# Computed values for crystals of space group F-43m: volume per atom, minimum optical phonon frequency and maximum zone-centre phonon frequency without LO shift

The volume per atom, minimum optical phonon frequency and maximum zone-centre phonon frequency without LO shift of 8 crystals of space group F-43m are shown below. They were computed with Quantum ESPRESSO at the LDA level.

| crystal | volume per atom (Å³) | min. optical phonon at Γ (cm⁻¹) | max. phonon at Γ, no LO shift (cm⁻¹) |
|---|---|---|---|
| ZrMnIrGe | 14.246 | 171.41 | 227.61 |
| HfMnIrGe | 14.099 | 173.53 | 231.08 |
| TiMnIrGe | 12.793 | 206.14 | 252.30 |
| TiAlAgIr | 14.612 | 89.24 | 281.56 |
| TiAlCuIr | 13.402 | 110.98 | 310.71 |
| TiAlIrRu | 13.449 | 219.26 | 333.95 |
| ZrSiO4 | 22.935 | 48.19 | 1067.97 |
| HfSiO4 | 22.627 | 47.74 | 1088.75 |

The smallest volume per atom is found for TiMnIrGe, with 12.793 Å³. The largest is found for ZrSiO4, with 22.935 Å³. The table shows a tendency. The larger the volume per atom, the lower the minimum optical phonon frequency, in most cases. HfMnIrGe and TiAlCuIr are an exception. HfMnIrGe has the larger volume per atom (14.099 Å³ against 13.402 Å³). Yet its minimum optical phonon frequency is higher, at 173.53 cm⁻¹ against 110.98 cm⁻¹. The table holds 4 crystals that contain titanium. The mean volume per atom is 13.564 Å³ for these and 18.477 Å³ for the rest. TiAlCuIr and TiAlIrRu have nearly the same volume per atom, 13.402 Å³ and 13.449 Å³. Their minimum optical phonon frequency differs clearly, at 110.98 cm⁻¹ and 219.26 cm⁻¹. The series TiMnIrGe 12.793 Å³, ZrMnIrGe 14.246 Å³, HfMnIrGe 14.099 Å³ shows no steady trend in the volume per atom.